Calculated densities of crystals of space group P-3m1

I calculated the densities of 11 crystals of space group P-3m1 with PBE+D3(BJ), using the unnamed code, and collected the results in the table below. The mean atomic mass is not a result of the calculations. It follows directly from each formula.

| crystal | density (g/cm³) | mean atomic mass (u) |
|---|---|---|
| Li2O | 1.78 | 10.0 |
| Na2S | 1.90 | 26.0 |
| Ge3S4 | 3.63 | 49.4 |
| SnO2 | 6.08 | 50.2 |
| LiSe2 | 4.91 | 55.0 |
| Si2Br3 | 3.46 | 59.2 |
| La2O3 | 6.66 | 65.2 |
| Ca2PtS2 | 5.22 | 67.9 |
| KPt4S8 | 5.58 | 82.8 |
| Re2P3 | 10.91 | 93.1 |
| Ta2N | 15.71 | 125.3 |

In this table Ta2N reaches the highest density, 15.71 g/cm³, while Li2O has the lowest density, 1.78 g/cm³. As a rule, the density is higher where the mean atomic mass is higher, though not in every case. This does not hold for Si2Br3 and SnO2: Si2Br3 has the higher mean atomic mass of the two, 59.2 u against 50.2 u, and still the lower density, 3.46 g/cm³ against 6.08 g/cm³. Its atoms taking up more room (28.4 Å³ per atom against 13.7 Å³ for SnO2) is what makes Si2Br3 the less dense crystal, even with its heavier atoms. Density is simply the mean atomic mass divided by the volume per atom. The tendency likewise fails for KPt4S8 against La2O3. The mean atomic mass is higher for KPt4S8 (82.8 u) than for La2O3 (65.2 u), while the density is lower for KPt4S8 (5.58 g/cm³) than for La2O3 (6.66 g/cm³). KPt4S8 is the less dense of the two even though its atoms are heavier. The reason is that they take up more room, 24.6 Å³ per atom against 16.3 Å³ for La2O3, and density is the mean atomic mass divided by the volume per atom.